**Films with (110) faces compared by mean nearest-neighbour distance and surface energy**

For 6 films with (110) faces, the mean nearest-neighbour distance and surface energy were calculated with PET-OMat-S in UPET, and the results are collected below.

| crystal | crystal structure | film | mean nearest-neighbour distance (Å) | surface energy (J/m²) |
|---|---|---|---|---|
| SiO2(110) | I-42d | 7.1 Å | 1.590 | 1.9 |
| LiInAg2(110) | Heusler | 9.4 Å | 2.812 | 0.6 |
| CdS(110) | zinc blende | 16.5 Å | 2.534 | 0.4 |
| TaVRu2(110) | P4/mmm | 8.3 Å | 2.585 | 2.6 |
| Fe2CoNiB2(110) | Fmm2 | 3.6 Å | 1.961 | 2.4 |
| Fe2Ni(110) | I4/mmm | 3.5 Å | 2.446 | 2.4 |

Knowing the mean nearest-neighbour distance of one of these crystals tells us little about its surface energy. The surface energy ranges from 0.4 J/m² for CdS(110) up to 2.6 J/m² for TaVRu2(110).